The formation energy, lattice parameter c, elastic constant C11 and elastic constant C13 tabulated here were calculated for 7 crystals of space group P6_222. The calculations used PBE and were run in VASP.

```
crystal  formation energy (eV/atom)  c (Å)  C11 (GPa)  C13 (GPa)
WPb2                          1.089   7.63      116.2      79.79
MoPb2                         0.724   7.64      123.0      67.72
WSn2                          0.519   7.52      214.5      91.51
WSi2                         -0.269   6.65      423.4     143.10
MoSi2                        -0.466   6.61      404.9     123.95
VSi2                         -0.486   6.36      366.6      74.48
TiO2                         -3.035   6.32       98.7      68.49
```

As a rule, though not without exceptions, the crystals with a higher elastic constant C11 are also those with a higher elastic constant C13. An exception is MoPb2 compared with WPb2: although the elastic constant C11 of MoPb2 is higher (123.0 GPa against 116.2 GPa), its elastic constant C13 is lower (67.72 GPa against 79.79 GPa).